Listed below are the gap between filled and empty levels and maximum atomic spin moment of 6 point defects in crystals that contain oxygen. The values were calculated with ABINIT 10.8.3 at the LDA level. Structural relaxation was performed separately, using r2SCAN, before the properties were computed.

| crystal | crystal structure | defect | gap between filled and empty levels (eV) | max. spin moment of an atom (μB) |
|---|---|---|---|---|
| HfGe3O8 | Cmmm | 12.5% N | 0.71 | 0.7 |
| MoPO5 | P4/n | 10% N | 0.19 | 0.6 |
| Si2GeSnO8 | Pm | 12.5% N | 0.11 | 0.7 |
| KAlSiO4 | P6_3 | 12.5% N | 0.00 | 0.6 |
| ScTaO4 | Pc | 12.5% N | 0.00 | 0.6 |
| ZrHfO4 | Pc | 12.5% N | 0.00 | 0.6 |

As a general tendency, crystals whose gap between filled and empty levels is larger also have a larger maximum atomic spin moment. This tendency is not followed by MoPO5 with 10% N and Si2GeSnO8 with 12.5% N. Although the gap between filled and empty levels of MoPO5 with 10% N is larger (0.19 eV against 0.11 eV), its maximum atomic spin moment of 0.6 μB is smaller than the 0.7 μB of Si2GeSnO8 with 12.5% N.